In this exercise we look at 9 crystals of three elements. Their densities of states near the Fermi level were calculated with RPBE+SOC, using VASP, and are listed in the table. Structures were not relaxed with the method used here but earlier, with PBE. Unlike the other columns, the mean atomic mass is not calculated but taken from the formula.

```
crystal	structure	DOS within 0.2 eV of the Fermi level (states/eV per atom)	mean atomic mass (u)
HfSnSe4	Cmmm	0.19	102.2
GeSn2C	Cm	0.09	80.5
HfMoN2	P-6m2	0.44	75.6
HfSnS4	Cmmm	0.07	70.9
HfCo2Si2	I4/mmm	0.53	70.5
TaCrC2	P-6m2	0.66	64.2
TiMoN2	P3m1	0.44	43.0
MoSiN2	P3m1	0.11	38.0
Si2GeC	Cm	0.12	35.2
```

For these crystals, the mean atomic mass does not follow the density of states near the Fermi level in any clear way. Averaged over the 3 crystals that contain tin, the density of states near the Fermi level is 0.12 states/eV per atom, compared with 0.38 states/eV per atom for the rest. The density of states near the Fermi level ranges from 0.07 states/eV per atom for HfSnS4 to 0.66 states/eV per atom for TaCrC2.